A table of distance to the site's neighbours and change in volume per atom for point defects in crystals that contain palladium

We look at 10 point defects in crystals that contain palladium in this table. The columns hold the distance to the site's neighbours and change in volume per atom. Every value was calculated with SevenNet using SevenNet-0.

| crystal | crystal structure | defect | mean distance to neighbours (Å) | change in volume (%) |
|---|---|---|---|---|
| Rb2PdC2 | P-3m1 | B-doped, −0.75% biaxial strain in the (0001) plane, cell of 30 atoms | 1.403 | 0.40 |
| ZnBe4Pd | F-43m | Al-doped, cell of 24 atoms | 2.608 | 0.48 |
| Co2Pd | CdI2 type | 5.56% Ga, −1% biaxial strain in the (0001) plane | 2.601 | 0.05 |
| PdPtSi | half-Heusler | Ag-doped, cell of 24 atoms | 2.553 | 0.90 |
| NiPdGe2 | P2_1/m | 6.25% Ga | 2.613 | -0.04 |
| Fe5Co4Pd | P4/mmm | 25% Ru | 2.579 | 5.15 |
| AuPd | R-3m | 12.5% Ag, +0.8% biaxial strain in the (0001) plane | 2.857 | -0.05 |
| CuAu2Pd3Sn6 | P-3m1 | 25% Ga | 2.829 | -0.05 |
| FePd | R-3m | Ni-doped, cell of 32 atoms | 2.639 | -1.42 |
| FePd4 | R-3m | 14.3% Cr | 2.738 | -0.34 |

Which crystal has the largest distance to the site's neighbours? It is AuPd with 12.5% Ag, at 2.857 Å. The smallest belongs to B-doped Rb2PdC2, at 1.403 Å. Now compare distance to the site's neighbours and change in volume per atom. Crystals with a larger distance to the site's neighbours mostly have a smaller change in volume per atom. This is a tendency, not a strict rule. Here is a case that breaks the rule. AuPd with 12.5% Ag has a distance to the site's neighbours of 2.857 Å, Ni-doped FePd one of 2.639 Å. So the distance to the site's neighbours is larger for AuPd with 12.5% Ag. Its change in volume per atom is -0.05 %, though, and that is larger than -1.42 % for Ni-doped FePd. Al-doped ZnBe4Pd and Fe5Co4Pd with 25% Ru have nearly equal distance to the site's neighbours, 2.608 Å and 2.579 Å. Yet for Al-doped ZnBe4Pd the change in volume per atom is 0.48 %, and for Fe5Co4Pd with 25% Ru it is 5.15 %.